## Debye temperature and volume per atom of crystals of 5 elements

What this table holds is the Debye temperature and volume per atom of 7 crystals of 5 elements. None of it is measured: every value comes from PET-OMat-S+D3(BJ) calculations run in UPET.

```
crystal,structure,elastic Debye temperature (K),volume per atom (Å³)
Sc2Al2GaInN6,Cm,525.9,12.6
ScAl4Ga2InP8,Pm,389.2,21.4
Ga12BiSb2As3P6,P1,311.7,23.1
ZnCd8Hg3Se10S2,P1,172.0,27.8
CaYScTe2Se2,P2/m,256.4,28.5
In4Cu4Te3SeS4,P1,221.4,24.4
Mg5Cd6HgTe6S6,P31m,178.4,28.8
```

Looking across the table, a higher Debye temperature tends to come with a smaller volume per atom. An exception is CaYScTe2Se2: its Debye temperature is higher than that of ZnCd8Hg3Se10S2 (256.4 K against 172.0 K), yet its volume per atom is larger (28.5 Å³ against 27.8 Å³).